### Results for aluminium-doped crystals: distance to the site's neighbours and change in volume per atom

For 13 aluminium-doped crystals, distance to the site's neighbours and change in volume per atom were calculated with MACE-MPA-0 in MACE and are tabulated below.

\begin{tabular}{lrrrr}
\hline
crystal & crystal structure & defect & mean distance to neighbours (Å) & change in volume (\%) \\
\hline
SiO2 & P1 & Al-doped, cell of 24 atoms & 1.75 & 3.8 \\
SnC3O8 & C2 & Al-doped, cell of 24 atoms & 1.75 & 12.1 \\
MgScGaO4 & R3m & Al-doped, cell of 28 atoms & 1.81 & -0.1 \\
Ca4GeN4 & P2\_1/c & Al-doped, cell of 36 atoms & 1.94 & 0.1 \\
SiC & zinc blende & Al-doped, cell of 54 atoms & 1.99 & 0.6 \\
Si3SnC4 & P-43m & Al-doped, cell of 64 atoms & 2.00 & -0.8 \\
Cd2SeS & R3m & Al-doped, −3\% biaxial strain in the (0001) plane, cell of 28 atoms & 2.38 & -0.8 \\
Be2SiGeAs4 & I-4 & Al-doped, cell of 40 atoms & 2.46 & 1.0 \\
Si3Ge5Sn2 & I-4m2 & Al-doped, cell of 30 atoms & 2.51 & 0.9 \\
NiPtIr2Si4 & Pm & Al-doped, cell of 32 atoms & 2.59 & 0.4 \\
InAgSe2 & R-3m & Al-doped, cell of 28 atoms & 2.64 & -1.5 \\
Pb5Se4S & R-3m & Al-doped, cell of 30 atoms & 2.70 & -2.4 \\
Pt2Bi3Sb & R-3 & Al-doped, cell of 24 atoms & 2.73 & -0.9 \\
\hline
\end{tabular}

A larger distance to the site's neighbours mostly goes with a smaller change in volume per atom. An exception: Al-doped Be2SiGeAs4 has the larger distance to the site's neighbours (2.46 Å against 1.81 Å for Al-doped MgScGaO4) but a larger change in volume per atom (1.0 % against -0.1 %). Crystals that contain oxygen (3 in all) average 1.77 Å in distance to the site's neighbours, against 2.39 Å for the remaining ones.